**Computed defect formation energy and outward shift of the neighbours across point defects in crystals that contain cobalt**

We report here the defect formation energy and outward shift of the neighbours of 10 point defects in crystals that contain cobalt. Each value comes from a PET-OMat-S calculation run in UPET.

| crystal | crystal structure | defect | defect formation energy (eV) | mean outward shift of neighbours (Å) |
|---|---|---|---|---|
| Al5Co2 | P6_3/mmc | Al-on-Co antisite (6-fold site), cell of 28 atoms | 3.938 | 0.11 |
| Co2NiS4 | spinel | Ni-on-S antisite, cell of 28 atoms | 2.624 | 0.11 |
| CoCu5 | R-3m | Cu-on-Co antisite, cell of 24 atoms | 2.306 | 0.02 |
| CoP3 | Im-3 | Co vacancy, cell of 31 atoms | 4.867 | -0.01 |
| AlCoCu2 | R-3m | Cu vacancy, cell of 35 atoms | 1.145 | -0.03 |
| CoCu | WC type | Cu vacancy, cell of 35 atoms | 1.067 | -0.03 |
| MnGaCo2 | Heusler | Co-on-Ga antisite, cell of 32 atoms | 1.380 | -0.05 |
| MnCo4Ni3 | P-4m2 | Mn vacancy, cell of 31 atoms | 1.966 | -0.06 |
| Co2Pd | Immm | Co-on-Pd antisite, cell of 27 atoms | 0.251 | -0.06 |
| Zr4CoAu | I422 | Co-on-Au antisite, cell of 24 atoms | 0.231 | -0.11 |

The outward shift of the neighbours and the defect formation energy tend to rise together: a larger outward shift of the neighbours usually comes with a higher defect formation energy. An exception is found in the Cu vacancy in CoCu and the Mn vacancy in MnCo4Ni3. The outward shift of the neighbours is -0.03 Å for the Cu vacancy in CoCu and -0.06 Å for the Mn vacancy in MnCo4Ni3, so the Cu vacancy in CoCu has the larger outward shift of the neighbours, while its defect formation energy, 1.067 eV, is lower than that of the Mn vacancy in MnCo4Ni3, 1.966 eV. At the upper end of the defect formation energy column stands the Co vacancy in CoP3 with 4.867 eV. At the lower end stands the Co-on-Au antisite in Zr4CoAu with 0.231 eV.